**Calculated heat capacity at 300 K, longitudinal speed of sound, entropy at 298 K and linear thermal expansion coefficient at 300 K for crystals that contain niobium**

Each of the 7 crystals that contain niobium in this table has its heat capacity at 300 K, longitudinal speed of sound, entropy at 298 K and linear thermal expansion coefficient at 300 K given, calculated with r2SCAN in VASP.

<table>
<tr><th>crystal</th><th>isobaric heat capacity at 300 K (J/(K·mol of atoms))</th><th>longitudinal speed of sound (km/s)</th><th>entropy at 298 K (J/(K·mol of atoms))</th><th>linear thermal expansion at 300 K (×10⁻⁶/K)</th></tr>
<tr><td>NbAlO4 (P2/c)</td><td>17</td><td>8.29</td><td>14</td><td>4.36</td></tr>
<tr><td>NbGaO4 (P2/c)</td><td>19</td><td>7.45</td><td>17</td><td>5.09</td></tr>
<tr><td>NbSi (Cmcm)</td><td>22</td><td>7.18</td><td>24</td><td>7.54</td></tr>
<tr><td>Ba2TiNbO6 (Fm-3m)</td><td>21</td><td>7.10</td><td>21</td><td>8.39</td></tr>
<tr><td>NbInO4 (P2/c)</td><td>19</td><td>6.64</td><td>19</td><td>4.17</td></tr>
<tr><td>NbAl (Cmmm)</td><td>23</td><td>6.53</td><td>26</td><td>7.42</td></tr>
<tr><td>NbPtSi (Pnma)</td><td>23</td><td>5.55</td><td>30</td><td>7.90</td></tr>
</table>

Crystals with a higher entropy at 298 K mostly have a lower longitudinal speed of sound. NbSi and NbInO4 go against this. NbSi has the higher entropy at 298 K, 24 J/(K·mol of atoms) to 19 J/(K·mol of atoms), while its longitudinal speed of sound of 7.18 km/s is higher than the 6.64 km/s of NbInO4.